Listed are 10 crystals of space group C2/m with their density, transverse speed of sound and maximum zone-centre phonon frequency without LO shift, all computed at the PET-OMAD-S level in UPET 0.3.1.

```
crystal	density (g/cm³)	transverse speed of sound (km/s)	max. phonon at Γ, no LO shift (cm⁻¹)
Sc3Al2N5	4.266	6.066	724.6
Sc4GaInN6	5.576	4.660	621.3
Na2LiCo3O6	5.073	4.327	598.7
Sc3BiN4	6.655	4.105	594.8
TiO2	3.748	4.053	825.3
Ti4Fe2O	5.960	3.937	620.4
Ge4SnSe4S	5.741	2.299	180.9
ZrPtSn2S8	4.884	2.187	322.5
Ba2Nb2O7	4.298	1.940	870.3
InCuTe2	7.527	1.815	137.8
```

As a rule, the maximum zone-centre phonon frequency without LO shift is lower where the density is higher. Against this, Ti4Fe2O has a higher density than ZrPtSn2S8 (5.960 g/cm³ against 4.884 g/cm³) but a higher maximum zone-centre phonon frequency without LO shift (620.4 cm⁻¹ against 322.5 cm⁻¹).

Sc3BiN4 is also an exception: its density is higher than that of Ge4SnSe4S (6.655 g/cm³ against 5.741 g/cm³), yet its maximum zone-centre phonon frequency without LO shift, 594.8 cm⁻¹, is higher than the 180.9 cm⁻¹ of Ge4SnSe4S. Averaged over the 4 crystals that contain oxygen, the density is 4.770 g/cm³. Over the others it is 5.775 g/cm³. Of these crystals, InCuTe2 has the highest density, at 7.527 g/cm³, and TiO2 the lowest density, at 3.748 g/cm³.